Crystals that contain hafnium: density and volume per atom

Using VASP with PBE, we computed the density and volume per atom of 10 crystals that contain hafnium. The table summarizes the results. The mean atomic mass column is taken from the formulas rather than computed.

| crystal | density (g/cm³) | mean atomic mass (u) | volume per atom (Å³) |
|---|---|---|---|
| Sr2HfF3 (P6/mmm) | 5.3 | 68.5 | 21.40 |
| Hf4Si (P6/mmm) | 7.5 | 148.4 | 32.75 |
| HfMo3Si3 (Pm-3m) | 6.7 | 78.7 | 19.47 |
| YHf2Ge3 (P6/mmm) | 8.6 | 110.6 | 21.48 |
| HfH2 (I4/mmm) | 11.4 | 60.2 | 8.74 |
| KHf (Pmma) | 4.7 | 108.8 | 38.43 |
| Hf3Ta2F (P4/mmm) | 13.5 | 152.7 | 18.81 |
| HfBiBr3 (cubic perovskite) | 7.0 | 125.4 | 29.86 |
| Hf2H (R-3m) | 12.2 | 119.3 | 16.27 |
| Hf2O (P-31m) | 13.4 | 124.3 | 15.40 |

Crystals with a higher density tend to have a smaller volume per atom. Hf4Si runs against this trend: its density is higher than that of Sr2HfF3 (7.5 g/cm³ against 5.3 g/cm³), yet its volume per atom, at 32.75 Å³, is larger than the 21.40 Å³ of Sr2HfF3. Hf4Si is the denser of the two even though it has the larger volume per atom. The reason is that its atoms are heavier on average, 148.4 u against 68.5 u for Sr2HfF3.

With PBE, volumes usually come out slightly too large, and densities correspondingly slightly too low.